# Surface energy, ionisation energy and mean nearest-neighbour distance of films that contain germanium

Here you find 7 films that contain germanium, each with its surface energy, ionisation energy and mean nearest-neighbour distance. These numbers come from WC calculations run in SIESTA.

| crystal | crystal structure | film | surface energy (J/m²) | ionisation energy (eV) | mean nearest-neighbour distance (Å) |
|---|---|---|---|---|---|
| GeSnTe2(110) | P4/mmm | 12.2 Å | 0.241 | 4.3 | 2.885 |
| Si2GeC(11-20) | P3m1 | 6.8 Å | 0.523 | 4.4 | 2.009 |
| MgGeSb2(11-20) | P3m1 | 8.9 Å | 0.285 | 4.6 | 2.666 |
| Ge4SnTe4S(11-20) | R3m | 8.4 Å | 0.346 | 4.8 | 2.730 |
| ZnCu2GeSe2S2(110) | Pmn2_1 | 10.0 Å | 0.339 | 5.1 | 2.288 |
| GeSnO4(100) | Cmmm | 9.7 Å | 1.241 | 7.7 | 1.933 |
| GeO2(0001) | P3_121 | 7.5 Å | 0.888 | 8.2 | 1.781 |

The ionisation energy is highest for GeO2(0001) (8.2 eV) and lowest for GeSnTe2(110) (4.3 eV). Crystals with a higher ionisation energy mostly have a smaller mean nearest-neighbour distance. This does not hold for Ge4SnTe4S(11-20) and Si2GeC(11-20). The ionisation energy of Ge4SnTe4S(11-20) is higher (4.8 eV against 4.4 eV), but its mean nearest-neighbour distance of 2.730 Å is larger than the 2.009 Å of Si2GeC(11-20).